### Films that contain palladium: work function and density of states near the Fermi level

This table covers 8 films that contain palladium. Their work function and density of states near the Fermi level were calculated in CP2K 2026.2 at the PBE level. The structures had been relaxed beforehand with PBEsol.

\begin{tabular}{lrrrr}
\hline
crystal & crystal structure & film & work function (eV) & DOS within 0.2 eV of the Fermi level (states/eV per atom) \\
\hline
PdBi(10-10) & NiAs type & 14.7 Å & 4.2 & 0.590 \\
PdGe(001) & Pnma & 9.3 Å & 4.2 & 0.485 \\
Pd2SiGe(010) & Pmc2\_1 & 12.3 Å & 4.3 & 0.431 \\
PdSi(010) & Pnma & 8.6 Å & 4.7 & 0.415 \\
CoPdSi2(100) & P2\_1 & 4.6 Å & 4.7 & 0.534 \\
NiPdSi2(110) & Pmc2\_1 & 8.8 Å & 4.7 & 0.382 \\
PdSe2(010) & Pa-3 & 12.5 Å & 4.9 & 0.470 \\
AuPd(10-10) & R-3m & 5.7 Å & 5.2 & 0.990 \\
\hline
\end{tabular}

Comparing work function with density of states near the Fermi level across the table reveals no clear pattern.